# Crystals that contain lead: calculated volume per atom, formation energy and density of states near the Fermi level

The table below lists the volume per atom, formation energy and density of states near the Fermi level of 11 crystals that contain lead, as calculated with r2SCAN in the unnamed plane-wave code.

```
crystal             volume per atom (Å³)  formation energy (eV/atom)  DOS within 0.2 eV of the Fermi level (states/eV per atom)
SiGe4Sn2Pb (Pm)                     27.5                        0.15                                                      0.056
PbSe (CsCl type)                    26.7                       -0.42                                                      0.365
AuPb4 (Ccce)                        29.1                       -0.05                                                      0.501
TaPb2BiO6 (P4/mmm)                  15.2                       -1.62                                                      0.161
K2HfPbO4 (P-3m1)                    18.7                       -1.66                                                      0.736
Ti2Pb2O5 (P4/mmm)                   13.9                       -2.24                                                      0.305
HfRuPb2O6 (P4/mmm)                  13.3                       -1.90                                                      0.241
SnPb (I-4m2)                        30.0                        0.12                                                      0.512
LiPbP (P4_2/mmc)                    26.2                       -0.20                                                      0.164
Hf2PbC (P6_3/mmc)                   17.9                       -0.76                                                      0.351
PtPb2 (fluorite)                    25.7                       -0.23                                                      0.465
```

In general, crystals with a higher formation energy also have a larger volume per atom, although the relation is not strict. This does not hold for SiGe4Sn2Pb and AuPb4. The formation energy is 0.15 eV/atom for SiGe4Sn2Pb and -0.05 eV/atom for AuPb4, whereas the volume per atom is 27.5 Å³ for SiGe4Sn2Pb and 29.1 Å³ for AuPb4, so that the volume per atom of SiGe4Sn2Pb is smaller. At 0.15 eV/atom, the formation energy of SiGe4Sn2Pb is the highest in this set. That of Ti2Pb2O5, at -2.24 eV/atom, is the lowest.